# Table of volume per atom and formation energy for crystals of space group Pmm2

We consider 10 crystals of space group Pmm2. Their volume per atom and formation energy were computed in VASP at the PBEsol level and are listed below. One column differs in kind. The mean atomic mass follows from the formula and is not a calculated result. A caution is in order. Calculations like these do not establish that each crystal can be made, and some exist only on paper.

<table>
<tr><th>crystal</th><th>volume per atom (Å³)</th><th>formation energy (eV/atom)</th><th>mean atomic mass (u)</th></tr>
<tr><td>NbCr2MoN4</td><td>9.10</td><td>-0.7846</td><td>43.6</td></tr>
<tr><td>Hf3TiO8</td><td>10.57</td><td>-3.4699</td><td>59.3</td></tr>
<tr><td>NaZn2TlF6</td><td>13.40</td><td>-2.2664</td><td>47.2</td></tr>
<tr><td>InCuSn2O6</td><td>13.89</td><td>-1.2298</td><td>51.2</td></tr>
<tr><td>TaPb2AsO6</td><td>14.30</td><td>-1.7471</td><td>76.6</td></tr>
<tr><td>ZrTi2NbSi8</td><td>14.69</td><td>-0.6431</td><td>42.0</td></tr>
<tr><td>ZnGeCS</td><td>15.41</td><td>0.1183</td><td>45.5</td></tr>
<tr><td>ZrTiSi2</td><td>15.85</td><td>-0.6023</td><td>48.8</td></tr>
<tr><td>Al2GaBSb4</td><td>26.06</td><td>0.1290</td><td>77.7</td></tr>
<tr><td>Al4Sb3P</td><td>26.82</td><td>-0.1900</td><td>63.0</td></tr>
</table>

Among these crystals, the volume per atom of Al4Sb3P is largest, namely 26.82 Å³. That of NbCr2MoN4 is smallest, namely 9.10 Å³. The volume per atom and the formation energy tend to rise together. Where the volume per atom is larger, the formation energy is mostly higher too. Not every pair follows this. NaZn2TlF6 has a volume per atom of 13.40 Å³, and NbCr2MoN4 one of 9.10 Å³. The formation energy of NaZn2TlF6 is lower, however, at -2.2664 eV/atom compared with -0.7846 eV/atom.